## Numerical experiment: density of states near the Fermi level and defect formation energy of point defects in crystals that contain niobium

The following table gives the density of states near the Fermi level and defect formation energy of 15 point defects in crystals that contain niobium. The values are results of PBEsol calculations carried out in VASP 6.6.1.

\begin{tabular}{lrrrr}
\hline
crystal & crystal structure & defect & DOS within 0.4 eV of the Fermi level (states/eV per atom) & defect formation energy (eV) \\
\hline
NbAlCo2 & P4/mmm & Co-on-Nb antisite, cell of 32 atoms & 0.75 & 0.1 \\
TaNbCN & R3m & O interstitial, cell of 29 atoms & 0.31 & 0.7 \\
NbW2CN2 & C2 & W vacancy, cell of 23 atoms & 0.25 & 1.8 \\
Nb2CS & P6\_3/mmc & Nb vacancy, cell of 31 atoms & 0.38 & 2.0 \\
Ti4Nb3Al9 & P4/mmm & Al-on-Ti antisite (site 3 of 3), cell of 32 atoms & 0.57 & 0.6 \\
TiNbCo4 & F-43m & Ti vacancy, cell of 23 atoms & 1.42 & 2.9 \\
HfNbCN & R3m & N-on-C antisite, cell of 28 atoms & 0.32 & -1.5 \\
TaNbAsP & Imm2 & As-on-P antisite, cell of 36 atoms & 0.23 & 0.8 \\
Nb2W2C3 & I4/mmm & O interstitial, cell of 36 atoms & 0.44 & -2.5 \\
ZrNbW2N4 & Pmm2 & N vacancy (next to 2 Nb, 3 W and 1 Zr), cell of 31 atoms & 0.30 & 1.8 \\
HfTiNbN3 & Imm2 & Nb-on-Ti antisite, cell of 30 atoms & 0.36 & 1.3 \\
Nb3ReSe8 & – & Se vacancy (site 3 of 4), sheet, cell of 35 atoms & 0.40 & 2.5 \\
TaNb3N4 & Pmm2 & Nb vacancy (site 3 of 3), cell of 31 atoms & 0.26 & 2.2 \\
NbVO4 & Imm2 & O vacancy (next to 1 Nb and 2 V), cell of 23 atoms & 0.33 & 5.2 \\
NbAsP & C2/m & As-on-Nb antisite, cell of 36 atoms & 0.25 & 3.9 \\
\hline
\end{tabular}

The highest density of states near the Fermi level belongs to the Ti vacancy in TiNbCo4 (1.42 states/eV per atom) and the lowest to the As-on-P antisite in TaNbAsP (0.23 states/eV per atom). No clear relation between the density of states near the Fermi level and the defect formation energy appears in this table. For the 3 crystals that contain titanium, the mean density of states near the Fermi level comes to 0.78 states/eV per atom. The remaining crystals average 0.35 states/eV per atom.

Defect energies are for neutral defects, with atoms exchanged with the pure elements.